**Crystals that contain chlorine: band gaps**

We report here the band gaps of 11 crystals that contain chlorine, as calculated at the WC level in FLEUR. Structural relaxation had been performed separately, using PBE+D3(BJ), before the properties were calculated. The column for mean atomic mass requires no calculation, since it is fixed by the formula of each crystal.

| crystal | structure | band gap (eV) | mean atomic mass (u) |
|---|---|---|---|
| MgCl2 | CdI2 type | 5.4 | 31.7 |
| Mg2ZnCl6 | C2/m | 4.5 | 36.3 |
| MgZnCl4 | C2/m | 4.3 | 38.6 |
| ZnCl2 | R-3m | 4.1 | 45.4 |
| CdCl2 | P6_3mc | 3.4 | 61.1 |
| Na2CaH2Cl2 | P4/mmm | 2.5 | 22.7 |
| LiLaPCl | R3m | 1.9 | 53.1 |
| LiYPCl | R3m | 1.8 | 40.6 |
| InAgCl4 | C2/m | 1.7 | 60.7 |
| InAuCl4 | C2/m | 0.8 | 75.6 |
| GaCuBr2Cl2 | Cm | 0.6 | 60.7 |

The largest band gap in the table is that of MgCl2 (5.4 eV), and the smallest is that of GaCuBr2Cl2 (0.6 eV). The band gap broadly decreases as the mean atomic mass increases across the table. This tendency is not without exceptions. MgZnCl4 has a higher mean atomic mass than Na2CaH2Cl2 (38.6 u against 22.7 u), yet its band gap is larger (4.3 eV against 2.5 eV). Of the crystals in the table, 3 contain magnesium. Their mean band gap is 4.7 eV, whereas the remaining crystals average 2.1 eV. Although their mean atomic masses are nearly equal, at 61.1 u for CdCl2 and 60.7 u for GaCuBr2Cl2, the two crystals differ markedly in band gap: 3.4 eV against 0.6 eV.